This table lists the lattice parameter c, mean nearest-neighbour distance and density of 10 crystals of the WC type. The values were calculated with EAM in LAMMPS 22 Jul 2025. The mean atomic mass is not a calculated result. It follows directly from the chemical formula.

```
crystal  mean atomic mass (u)  c (Å)  mean nearest-neighbour distance (Å)  density (g/cm³)
ZrAl                    59.10   5.00                                3.083             4.65
TaCo                   119.94   4.26                                2.655            14.30
CoPt                   127.01   4.13                                2.574            16.62
ZrTi                    69.55   4.92                                3.041             5.66
CoCu                    61.24   4.18                                2.520             8.85
TaCu                   122.25   4.36                                2.697            14.18
CoPd                    82.68   4.30                                2.641            10.41
FePd                    81.13   4.34                                2.658            10.12
NiPd                    82.56   4.33                                2.654            10.33
NiPt                   126.89   4.13                                2.567            16.84
```

Among these crystals, the mean nearest-neighbour distance is largest for ZrAl, with 3.083 Å. It is smallest for CoCu, with 2.520 Å. The columns for lattice parameter c and mean nearest-neighbour distance show a trend. The mean nearest-neighbour distance mostly increases as the lattice parameter c increases. The trend does not hold for CoCu and CoPt. CoCu has a lattice parameter c of 4.18 Å, while CoPt has 4.13 Å. However, CoCu has a mean nearest-neighbour distance of 2.520 Å, which is smaller than the 2.574 Å of CoPt.